## Calculated effective hole mass, band gap and effective electron mass of crystals that contain scandium

For each of the 6 crystals that contain scandium below, the effective hole mass, band gap and effective electron mass were calculated with HLE17, using VASP. All structures used here had previously been relaxed with r2SCAN.

| crystal | hole mass (mₑ) | band gap (eV) | electron mass (mₑ) |
|---|---|---|---|
| Sc2GaIn2N5 (R-3m) | 0.7 | 1.9 | 0.22 |
| YScNb2O8 (I-4) | 2.2 | 3.6 | 4.83 |
| Sc2AlIn2N5 (R-3m) | 0.7 | 1.8 | 0.57 |
| ScNbO4 (I4_1/a) | 2.1 | 3.4 | 2.13 |
| ScAlSb2O6 (R3m) | 1.8 | 4.0 | 0.66 |
| YSc2In2N5 (R-3m) | 0.5 | 1.2 | 0.46 |

As a rule, though not always, a larger band gap comes with a larger effective hole mass. Compare ScAlSb2O6 and YScNb2O8: the band gap is larger for ScAlSb2O6 (4.0 eV as opposed to 3.6 eV), yet the effective hole mass of ScAlSb2O6 is smaller, at 1.8 mₑ against 2.2 mₑ.

The largest band gap here belongs to ScAlSb2O6 (4.0 eV), and the smallest to YSc2In2N5 (1.2 eV). Among the 3 crystals that contain indium, the band gap averages 1.6 eV. Among the remaining crystals it averages 3.7 eV.